Computed gap between filled and empty levels and maximum shift of a host atom for point defects in crystals that contain platinum

The table lists the gap between filled and empty levels and maximum shift of a host atom of 6 point defects in crystals that contain platinum, calculated with LDA in VASP.

```
crystal,crystal structure,defect,gap between filled and empty levels (eV),max. shift of a host atom (Å)
NiPtF6,R-3,"H interstitial, cell of 33 atoms",0.000,0.3
YPtBi,half-Heusler,"Bi vacancy, cell of 23 atoms",0.000,0.1
Pt2TeS,–,"S vacancy, sheet, cell of 35 atoms",0.000,0.2
PdPtSe2S2,P2_1/c,"S vacancy, cell of 23 atoms",0.097,0.5
Mg2PtO4,Imma,"O vacancy (next to 3 Mg and 1 Pt), cell of 27 atoms",0.844,0.2
Ca2Pt3O8,R-3m,"O vacancy (4-fold site), cell of 25 atoms",0.932,0.1
```

The values of maximum shift of a host atom scatter without a clear dependence on gap between filled and empty levels.